For 6 crystals with the rock-salt structure, the band gaps shown below come from calculations with LDA, run in FLEUR. Structural relaxation was done beforehand, with rev-vdW-DF2. Unlike the other columns, the mean atomic mass needs no calculation, since the formula alone fixes it.

| crystal | band gap (eV) | mean atomic mass (u) |
|---|---|---|
| SnO | 0.000 | 67.4 |
| GeSe | 0.000 | 75.8 |
| SnSe | 0.000 | 98.8 |
| PbS | 0.284 | 119.6 |
| PbSe | 0.258 | 143.1 |
| PbTe | 0.697 | 167.4 |

Consider PbS 0.284 eV, PbSe 0.258 eV, PbTe 0.697 eV. One element moves down its group at each step, but the band gap goes up at some steps and down at others. As a rule, mean atomic mass and band gap rise together in this table. Not every pair fits. With a mean atomic mass of 143.1 u, PbSe is ahead of PbS at 119.6 u, but its band gap of 0.258 eV is smaller than the 0.284 eV of PbS. Split the table in two. The 3 crystals that contain lead average 0.413 eV in band gap, the remainder 0.000 eV.